Lattice parameter a and density of selected crystals of space group P3m1 that contain nitrogen

Below are 11 crystals of space group P3m1 that contain nitrogen with their lattice parameter a and density. The values come from optB88-vdW calculations in SIESTA 5.4.2. The mean atomic mass column is obtained from the formula, not from the calculations.

```
crystal   a (Å)  density (g/cm³)  mean atomic mass (u)
SiPbN2     3.17            6.980                  65.8
GaIn3N4    3.51            6.379                  58.8
In4SbN3    3.54            6.179                  77.9
In3Sb2N    4.31            5.645                 100.3
In3As2N    4.12            5.595                  84.7
AlGaInN3   3.31            5.440                  42.3
AlGa2N3    3.19            5.021                  34.7
In3P2N     4.03            5.010                  70.1
InBPN      3.40            4.912                  42.7
Al2InN3    3.26            4.675                  35.1
GaBPN      3.23            4.259                  31.4
```

The lattice parameter a ranges from 3.17 Å for SiPbN2 to 4.31 Å for In3Sb2N. Crystals with a higher mean atomic mass mostly have a larger lattice parameter a as well. The tendency does not hold for SiPbN2 and AlGaInN3. Although SiPbN2 has the higher mean atomic mass of the two (65.8 u, 42.3 u), its lattice parameter a of 3.17 Å is smaller than the 3.31 Å of AlGaInN3.